**Computed maximum gap near the Fermi level, maximum atomic spin moment and substitution energy of selected point defects in crystals that contain titanium**

Table contents: maximum gap near the Fermi level, maximum atomic spin moment and substitution energy of 7 point defects in crystals that contain titanium, from PBE calculations performed with VASP 6.6.1.

```
crystal	crystal structure	defect	max. gap near the Fermi level (eV)	max. spin moment of an atom (μB)	substitution energy (eV)
TiFeO3	R3c	Ni-doped, cell of 40 atoms	0.62	3.5	0.480
Ba4Ti2PtO10	Cmce	Nb-doped, cell of 34 atoms	1.14	0.5	1.443
Hf2TiSnO8	P2	N-doped, cell of 48 atoms	1.83	0.5	5.163
BaTiO3	Amm2	Fe-doped, +0.5% biaxial strain in the (001) plane, cell of 30 atoms	0.74	3.1	6.335
TiSi2O6	C222	Ga-doped, cell of 36 atoms	3.91	0.1	6.212
TiO2	P3_121	P-doped, cell of 27 atoms	0.80	0.3	5.702
SrTiO3	R3m	Bi-doped, cell of 35 atoms	1.34	0.2	8.304
```

In most cases the maximum gap near the Fermi level is smaller where the maximum atomic spin moment is larger. N-doped Hf2TiSnO8 deviates from this trend: its maximum atomic spin moment (0.5 μB) exceeds that of P-doped TiO2 (0.3 μB), yet its maximum gap near the Fermi level (1.83 eV) is larger than that of P-doped TiO2 (0.80 eV). Only neutral defects are considered. Atoms added or removed are taken from or returned to the pure elements.